**Results for crystals that contain gold: maximum zone-centre phonon frequency without LO shift, density and bulk modulus**

For 14 crystals that contain gold, the table shows maximum zone-centre phonon frequency without LO shift, density and bulk modulus. These are results of PBEsol calculations run in the unnamed code.

```
crystal      structure  max. phonon at Γ, no LO shift (cm⁻¹)  density (g/cm³)  bulk modulus (GPa)
AuPt7            Fm-3m                                199.93           21.262              272.36
AuPd            P4/mmm                                195.37           16.028              190.17
Nb2Au3          I4/mmm                                203.80           15.199              193.07
GaAu5P          P4/mmm                                202.21           14.855              134.64
InNiAu2          I-4m2                                167.64           14.648              155.28
VAu             P4/nmm                                217.25           13.686              192.78
In2AgAu2         P-3m1                                164.40           11.765               92.71
Au2PdSn3          R-3c                                180.82           11.076              100.09
AgAu2Sn3          R-3c                                181.66           10.547               85.39
In7Au4Sb         P-43m                                146.81           10.012               71.06
InAuSn    half-Heusler                                115.32            9.943               75.25
AlCuAu    half-Heusler                                247.79            9.743              121.42
Cu3AuSn4         P-3m1                                231.22            9.281               92.35
NiAuSn4         P4/mmm                                160.85            9.063               85.31
```

The lowest bulk modulus is that of In7Au4Sb, 71.06 GPa. The highest is that of AuPt7, 272.36 GPa. Crystals with a higher density mostly have a higher bulk modulus as well. AgAu2Sn3 goes against this. Its density is higher than that of AlCuAu (10.547 g/cm³ against 9.743 g/cm³), yet its bulk modulus is lower (85.39 GPa against 121.42 GPa). Mean bulk modulus: 87.68 GPa for the 5 crystals that contain tin, 158.17 GPa for the rest.